This table contains calculated band gaps for 7 crystals of space group Immm. Method: HSE06. Program: VASP. Lattice parameters and atomic positions come from an earlier relaxation with r2SCAN. Mean atomic masses are taken from the formulas, not from the calculations.

```
crystal  mean atomic mass (u)  band gap (eV)
Y3In2N5                    57            1.8
ZrGe2O6                    37            2.2
AlGa2N3                    35            2.7
HfSi3O8                    33            5.5
ZrSi2O6                    27            3.6
ZrSi3O8                    25            5.0
TiSi3O8                    22            3.6
```

Where the mean atomic mass is higher, the band gap is mostly smaller. An exception is HfSi3O8: its mean atomic mass is higher than that of TiSi3O8 (33 u against 22 u), but its band gap is larger (5.5 eV against 3.6 eV).

The band gap is largest for HfSi3O8 (5.5 eV) and smallest for Y3In2N5 (1.8 eV). In TiSi3O8 3.6 eV, ZrSi3O8 5.0 eV, HfSi3O8 5.5 eV, only one element changes, and the band gap increases with each step down its group. For the 4 entries that contain silicon, the mean band gap is 4.4 eV, compared with 2.2 eV for all other entries.